I ran PBE calculations in CP2K for 9 point defects in crystals that contain tellurium, and the table collects their gap between filled and empty levels and defect formation energy.

| crystal | crystal structure | defect | gap between filled and empty levels (eV) | defect formation energy (eV) |
|---|---|---|---|---|
| Li2ZrTeO6 | R3 | O vacancy (3-fold site), cell of 39 atoms | 1.58 | 2.0 |
| Pb3TeSeS | P3m1 | S-on-Se antisite, cell of 24 atoms | 0.56 | 0.1 |
| ZnGa2Te4 | I-4 | Te-on-Zn antisite, cell of 35 atoms | 0.53 | 2.4 |
| CdTe | zinc blende | Cd interstitial, cell of 33 atoms | 0.19 | 1.7 |
| Pd2TeSe3 | P2_1 | Pd vacancy (next to 4 Se), cell of 23 atoms | 0.00 | 1.8 |
| BaTiTe2H2 | Pmm2 | H vacancy (2-fold site), +0.75% biaxial strain in the (100) plane, cell of 23 atoms | 0.00 | -0.2 |
| GeBi2Te4 | – | Ge-on-Te antisite (next to 6 Bi), sheet, cell of 28 atoms | 0.00 | 2.0 |
| GeBi2Te2Se2 | – | Bi vacancy (next to 3 Se and 3 Te), sheet, cell of 27 atoms | 0.00 | 1.5 |
| CdHgTeSe | R3m | Hg-on-Se antisite, cell of 28 atoms | 0.00 | 2.6 |

I looked for a link between gap between filled and empty levels and defect formation energy here and did not find a clear one. The highest defect formation energy in the table belongs to the Hg-on-Se antisite in CdHgTeSe (2.6 eV), the lowest to the H vacancy in BaTiTe2H2 (-0.2 eV). I treat the defects as neutral, with energies given for atoms exchanged with the pure elements.